### A table of electron affinity, minimum direct gap and ionisation energy for films that contain oxygen

The table below lists the electron affinity, minimum direct gap and ionisation energy of 8 films that contain oxygen. All values were calculated with PBE in SIESTA. The crystal structures used here were relaxed beforehand with a different method, PBEsol.

```
crystal         crystal structure                    film  electron affinity (eV)  minimum direct gap (eV)  ionisation energy (eV)
SiGeO4(100)               P-42_1m                   6.5 Å                    5.40                     2.97                     8.4
Al2SiGeO7(010)                 Cm                   7.9 Å                    4.51                     2.88                     7.3
Li2TaNbO6(010)               Amm2                   6.6 Å                    3.68                     3.93                     7.6
TaAlO4(010)                  Pbcn                  16.9 Å                    3.75                     3.25                     7.0
Si5S2O8(100)                    –  10 Å, S at the surface                    3.62                     1.63                     4.4
KSbO3(11-20)                  R-3                   5.4 Å                    3.39                     2.53                     5.9
TiO2(110)                    C2/m                   7.1 Å                    4.38                     2.96                     7.2
LuTaO4(010)                  P2/c                  10.8 Å                    3.41                     4.18                     7.5
```

There is a tendency in the table: where the ionisation energy is higher, the minimum direct gap is usually larger as well. It is a tendency, not a strict law, so some crystals may not follow it. SiGeO4(100) does not follow this pattern. Its ionisation energy of 8.4 eV is higher than the 7.5 eV of LuTaO4(010), yet its minimum direct gap, 2.97 eV, is smaller than that of LuTaO4(010) (4.18 eV). It helps to compare groups. Among the 3 crystals that contain tantalum, the minimum direct gap averages 3.79 eV, whereas the remaining crystals average 2.59 eV.